Lattice parameters a of crystals of space group P4 that contain oxygen

This page collects 6 crystals of space group P4 that contain oxygen together with their lattice parameters a, which we calculated with PBEsol using the unnamed plane-wave code. While the other values are calculated, the mean atomic mass is read off from the composition given by the formula.

```
crystal     mean atomic mass (u)   a (Å)
WMo2TeO12                  43.46  5.2408
WMo3O12                    41.48  5.1742
CrWMoTeO12                 40.71  5.1148
W3MoO12                    52.47  5.2237
Cr2WTeO12                  37.96  5.0148
MoSe3O12                   32.80  4.8588
```

There is a general tendency for the mean atomic mass to be higher in crystals whose lattice parameter a is larger, with some exceptions. The tendency does not hold for WMo2TeO12 and W3MoO12. Although the lattice parameter a of WMo2TeO12 is larger (5.2408 Å against 5.2237 Å), its mean atomic mass is lower than that of W3MoO12 (43.46 u against 52.47 u). The largest lattice parameter a in the table belongs to WMo2TeO12 (5.2408 Å), and the smallest to MoSe3O12 (4.8588 Å).